The table lists the volume per atom, minimum optical phonon frequency and formation energy of 18 crystals of space group I-4. All values were calculated with MACE-MPA-0 in MACE.

| crystal | volume per atom (Å³) | min. optical phonon at Γ (cm⁻¹) | formation energy (eV/atom) |
|---|---|---|---|
| HfSnTe4 | 39.575 | 33.84 | -0.30 |
| Be2GeSnBi4 | 29.585 | 37.11 | 0.23 |
| Mg4BeSe5 | 24.973 | 88.09 | -1.14 |
| BiAsO4 | 23.403 | 42.84 | -1.32 |
| Ta5Nb5Si6 | 15.977 | 104.92 | -0.67 |
| LiAgB2S4 | 15.488 | 83.07 | -0.53 |
| Cd4SiSnO8 | 15.314 | 47.29 | -1.64 |
| BaSrRuPbO6 | 15.295 | -98.14 | -1.88 |
| BaZrHfPbO6 | 14.773 | -62.71 | -3.05 |
| SrZrOsPbO6 | 13.698 | -44.58 | -2.25 |
| SrCaTiPbO6 | 13.333 | -127.91 | -2.54 |
| LaScNb2O8 | 12.980 | 89.05 | -3.16 |
| SrCaNbGaO6 | 12.391 | -98.44 | -2.79 |
| Zr2HfNbO8 | 11.505 | 89.65 | -3.30 |
| ScHf2TaO8 | 11.178 | 63.98 | -3.48 |
| Zr2HfSiO8 | 11.029 | 92.49 | -3.40 |
| ScTaGe2O8 | 10.340 | 131.11 | -2.52 |
| YTaSi2O8 | 10.290 | 154.72 | -3.05 |

The volume per atom is largest for HfSnTe4, 39.575 Å³, and smallest for YTaSi2O8, 10.290 Å³. There is a positive tendency. Where the volume per atom is larger, the formation energy is mostly higher too. Not every pair fits. For LaScNb2O8 the volume per atom is 12.980 Å³ and the formation energy is -3.16 eV/atom. For ScTaGe2O8 they are 10.340 Å³ and -2.52 eV/atom. The formation energy of LaScNb2O8 is lower, although its volume per atom is larger. The mean volume per atom is 28.158 Å³ for the 3 crystals that contain tin, and 14.444 Å³ for the rest. Read the negative entries as imaginary frequencies. They show that the structure is not stable in this form.